## Calculated elastic constant C12, mean nearest-neighbour distance and Debye temperature of crystals of space group P-3m1

Below, 9 crystals of space group P-3m1 are compared by their elastic constant C12, mean nearest-neighbour distance and Debye temperature, each calculated with SevenNet-l3i5 as implemented in SevenNet.

| crystal | C12 (GPa) | mean nearest-neighbour distance (Å) | elastic Debye temperature (K) |
|---|---|---|---|
| SrZrI2 | 31 | 3.1489 | 210.0 |
| SrHfI2 | 34 | 3.1386 | 199.1 |
| SrMg2Bi2 | 26 | 3.0754 | 149.8 |
| CdGe2Te3 | 29 | 3.0140 | 188.7 |
| Co2Ir | 280 | 2.4970 | 409.1 |
| CoPt2Si6 | 122 | 2.3569 | 223.1 |
| Ba3Zr2HfO9 | 88 | 2.2875 | 493.8 |
| Ti2SnPb3O9 | 86 | 2.1109 | 418.7 |
| Hf3V3Al6C10 | 136 | 2.0752 | 636.1 |

Looking down the table, the crystals with a higher elastic constant C12 mostly show a higher Debye temperature as well. Co2Ir does not fit this tendency: its elastic constant C12 is higher than that of Ba3Zr2HfO9 (280 GPa against 88 GPa), yet its Debye temperature is lower (409.1 K against 493.8 K).

Splitting the table helps here: the 3 crystals that contain strontium average 30 GPa in elastic constant C12, the remaining ones 124 GPa. The elastic constant C12 spans from 26 GPa for SrMg2Bi2 up to 280 GPa for Co2Ir.